The table below lists bulk modulus, shear modulus and volume per atom for 16 crystals that contain tungsten, all calculated with PET-OMat-S in UPET.

```
crystal,structure,bulk modulus (GPa),shear modulus (GPa),volume per atom (Å³)
TaW2CN2,P3m1,350.0,193.44,10.68
Cr2WB3,Amm2,287.3,180.59,9.16
W6Mo,Fmmm,286.7,138.51,16.12
ZrTi2WN4,P2/m,275.8,126.45,10.37
TaW3Mo,Fmm2,263.8,111.61,16.44
WMo6,C2/m,253.9,115.93,15.84
Nb3Co6PtW3,Cm,224.9,102.38,13.74
VWC2,P3m1,216.2,33.58,12.23
TiAlW4,Cmmm,215.6,81.27,16.00
Hf3Al2W3C4,P-3m1,197.3,118.51,13.67
TaNbW2Si5,Cm,190.1,112.73,15.04
NbVW2Si4Ge4,Pmmm,169.3,126.94,14.65
Ti3WSi4,Pm,163.6,96.69,14.63
Ti2InW,P4/mmm,130.8,69.06,17.73
Li12WMoN8,P-4m2,82.0,72.59,9.96
BeWO4,F-43m,81.9,28.85,20.72
```

In most cases a higher shear modulus goes along with a higher bulk modulus. NbVW2Si4Ge4 goes against this: its shear modulus is higher than that of TaW3Mo (126.94 GPa against 111.61 GPa), yet its bulk modulus is lower (169.3 GPa against 263.8 GPa).